For 11 crystals of space group P3m1 I calculated the mean nearest-neighbour distance and maximum zone-centre phonon frequency without LO shift with r2SCAN, using the unnamed code, and the following table sets out the results. Keep in mind that some of these crystals exist only on paper, and calculations like these do not show which of them can be made.

| crystal | mean nearest-neighbour distance (Å) | max. phonon at Γ, no LO shift (cm⁻¹) |
|---|---|---|
| Ag2AuSn | 2.90 | 153 |
| InCuAuSb | 2.68 | 200 |
| Hg3TeSeS | 2.67 | 260 |
| CuAuPd2 | 2.67 | 231 |
| InCu2Au | 2.60 | 219 |
| CuAgBr2 | 2.50 | 169 |
| Zn4Te2SeS | 2.47 | 306 |
| InCuSe2 | 2.47 | 231 |
| AlGa2P3 | 2.36 | 472 |
| WMoC | 2.12 | 613 |
| Al2In4PN5 | 2.06 | 728 |

Of the crystals in the table, Ag2AuSn has the largest mean nearest-neighbour distance (2.90 Å) and Al2In4PN5 the smallest (2.06 Å). On the whole, crystals with a larger mean nearest-neighbour distance have a lower maximum zone-centre phonon frequency without LO shift, though the rule is not strict. I would point to Hg3TeSeS and CuAgBr2 as a case that goes against this. Although Hg3TeSeS has the larger mean nearest-neighbour distance (2.67 Å, compared with 2.50 Å), its maximum zone-centre phonon frequency without LO shift (260 cm⁻¹) is higher than that of CuAgBr2 (169 cm⁻¹).